### Calculated values for crystals of four elements: maximum zone-centre phonon frequency without LO shift and band gap

Collected below are the maximum zone-centre phonon frequency without LO shift and band gap of 14 crystals of four elements, obtained from PBE calculations carried out with GPAW.

| crystal | max. phonon at Γ, no LO shift (cm⁻¹) | band gap (eV) |
|---|---|---|
| Cu2H2SO (Pm) | 3607.94 | 0.00 |
| HgPbTeSe (Pmm2) | 127.54 | 0.00 |
| SrLi2HfGe2 (P-62m) | 422.83 | 0.00 |
| BaCd2SeC (P3m1) | 394.80 | 0.00 |
| MnAlNiPd (P4mm) | 302.50 | 0.00 |
| LaMgAlAu (F-43m) | 215.62 | 0.00 |
| LiScCoH5 (P4/nmm) | 1816.17 | 0.21 |
| Al2GaSbAs2 (Cm) | 342.28 | 0.69 |
| ZnAg2SiSe4 (I-4) | 374.91 | 0.76 |
| Cs2CuAgO2 (C2/m) | 603.40 | 1.30 |
| Li2ScBiS4 (C2/m) | 305.99 | 1.59 |
| Cs2NaFeF6 (Fm-3m) | 459.25 | 1.72 |
| Na2ZnGeO4 (C2/m) | 577.59 | 1.77 |
| NaCaLaI6 (P312) | 149.02 | 2.83 |

No clear relation between band gap and maximum zone-centre phonon frequency without LO shift emerges from this table. Taken together, the 3 crystals that contain oxygen reach a mean maximum zone-centre phonon frequency without LO shift of 1596.31 cm⁻¹. For the remaining crystals the mean is 446.45 cm⁻¹.